# Worked example: c-axis thermal expansion coefficient at 300 K, elastic constant C12 and elastic constant C13 of crystals of space group P-6m2

Consider 10 crystals of space group P-6m2. For each of them, c-axis thermal expansion coefficient at 300 K, elastic constant C12 and elastic constant C13 were calculated with PBEsol, using VASP, and the results are collected in the table.

\begin{tabular}{lrrr}
\hline
crystal & c-axis thermal expansion coefficient at 300 K (×10⁻⁶/K) & C12 (GPa) & C13 (GPa) \\
\hline
NiIrRu2 & 8.1 & 212 & 194.4 \\
NiRu2Mo & 8.7 & 211 & 192.5 \\
Ta2NbN3 & 3.9 & 217 & 157.4 \\
Ta2VN3 & 3.8 & 203 & 152.7 \\
TiNbN2 & 5.2 & 187 & 116.8 \\
Al2CuPt & 4.1 & 114 & 115.1 \\
NiCu3 & 14.3 & 156 & 105.0 \\
Al3Ni & 10.2 & 85 & 77.2 \\
SiC & 1.9 & 91 & 33.5 \\
BaAgAs & 20.8 & 44 & 21.9 \\
\hline
\end{tabular}

Of all entries, NiIrRu2 shows the highest elastic constant C13 (194.4 GPa), while BaAgAs shows the lowest (21.9 GPa). If the rows are compared pairwise, the one with the higher elastic constant C13 usually also has the higher elastic constant C12.

NiIrRu2 runs against this trend. Its elastic constant C13 is higher than that of Ta2NbN3 (194.4 GPa against 157.4 GPa), yet its elastic constant C12 is lower (212 GPa against 217 GPa). Similar elastic constant C13 does not guarantee similar elastic constant C12, as TiNbN2 (116.8 GPa, 187 GPa) and Al2CuPt (115.1 GPa, 114 GPa) show.